We compute the band gap and effective electron mass of 10 crystals that contain germanium with rSCAN, using GPAW 26.7.0, and collect the results in the table below. All calculations use structures that we first relax with r2SCAN. The mean atomic mass column reflects the composition only and is not a result of the calculations.

```
crystal,structure,band gap (eV),electron mass (mₑ),mean atomic mass (u)
ZrSiGeO6,P2,5.16,0.7,32.0
HfSiGeO6,P2,5.07,0.6,41.7
Y2SiGeO7,Cm,5.12,0.5,35.5
GeO2,P6_222,3.92,0.4,34.9
Na3AgGe2S6,P1,1.90,0.4,42.9
Si3Ge3N8,P-6,3.82,0.4,29.6
NaAgGeS3,P2_1,1.82,0.3,49.9
CsGeI3,R3m,1.13,0.3,117.2
Ge3Sn3N8,P-6,1.17,0.2,49.0
ZnCuAgGeS4,I-4,0.70,0.2,54.7
```

The table spans band gap values between 0.70 eV, for ZnCuAgGeS4, and 5.16 eV, for ZrSiGeO6. The effective electron mass and the band gap follow a common trend: where the effective electron mass is larger, the band gap is usually larger too. The trend does not hold for HfSiGeO6 and Y2SiGeO7. Although the effective electron mass of HfSiGeO6 is larger (0.6 mₑ against 0.5 mₑ), its band gap is smaller (5.07 eV against 5.12 eV). For the 4 entries that contain oxygen, the average band gap comes to 4.82 eV, while the remaining entries average 1.76 eV.